This table holds calculated values, not measured ones: the outward shift of the neighbours and gap between filled and empty levels of 10 point defects in crystals that contain aluminium, obtained with PBEsol in GPAW 26.7.0.

| crystal | crystal structure | defect | mean outward shift of neighbours (Å) | gap between filled and empty levels (eV) |
|---|---|---|---|---|
| AlGa3Sb3As | R3m | As vacancy, cell of 31 atoms | −0.55 | 0.000 |
| Ga3AlAs4 | P3m1 | As vacancy (site 4 of 4), cell of 31 atoms | −0.16 | 0.000 |
| AlGaIn2S6 | R3 | Al-on-In antisite (site 2 of 2), cell of 30 atoms | −0.13 | 0.925 |
| Sc3Al2N5 | C2/m | Al-on-Sc antisite (site 1 of 2), cell of 30 atoms | −0.07 | 0.737 |
| Al3GaP4 | P-43m | P-on-Ga antisite, cell of 32 atoms | 0.01 | 0.117 |
| GaAlP2 | P-4m2 | P-on-Ga antisite, cell of 32 atoms | 0.02 | 0.129 |
| Al2InSbAs2 | Imm2 | Al-on-As antisite (next to 2 Al and 2 In), cell of 30 atoms | 0.03 | 0.000 |
| AlGa4As5 | Cm | As-on-Ga antisite (site 4 of 4), cell of 30 atoms | 0.12 | 0.417 |
| AlBP2 | P3m1 | P vacancy (site 5 of 6), cell of 47 atoms | 0.26 | 0.000 |
| ZnAl4CdO8 | Cm | O vacancy (site 2 of 8), cell of 27 atoms | 0.26 | 0.674 |

If I take the 4 crystals that contain arsenic, their gaps between filled and empty levels average 0.104 eV. For the rest of the table the average is 0.430 eV. The gap between filled and empty levels and the outward shift of the neighbours do not appear to be related in any clear way here.